For 13 point defects in crystals that contain barium, the table gives distance to the site's neighbours and maximum atomic spin moment. The values come from PBEsol calculations run in VASP 6.6.1.

```
crystal,crystal structure,defect,mean distance to neighbours (Å),max. spin moment of an atom (μB)
BaO2,I4/mmm,"Na-doped, cell of 24 atoms",2.707,0.081
Ba2CuClO2,R-3m,"Zn-doped, cell of 24 atoms",1.817,0.085
BaPCl,Cc,"12.5% S, −3% biaxial strain in the (001) plane",2.090,0.119
BaNiO3,P6_3mc,"Cu-doped, cell of 30 atoms",1.932,0.372
BaBrF,P4/nmm,12.5% Te,3.548,0.388
BaTi2PbO6,Pmm2,8.33% N,2.014,0.485
Ba2CaOsO6,Fm-3m,"Cs-doped, cell of 40 atoms",3.049,0.816
BaSnO3,cubic perovskite,25% V,1.969,0.948
Ba6Ni5O15,R32,"Co-doped, cell of 26 atoms",1.895,1.610
BaTiO3,R3m,"Fe-doped, −3% biaxial strain in the (0001) plane, cell of 35 atoms",1.917,1.674
BaFe2S4,P6_322,"Co-doped, cell of 28 atoms",2.124,2.648
Ba2NbFeO6,P4/mmm,8.33% F,2.165,3.408
BaMn2Sb2,I4/mmm,"Sr-doped, cell of 25 atoms",3.531,3.519
```

No clear trend links maximum atomic spin moment to distance to the site's neighbours in this set. Distance to the site's neighbours ranges from 1.817 Å for Zn-doped Ba2CuClO2 up to 3.548 Å for BaBrF with 12.5% Te.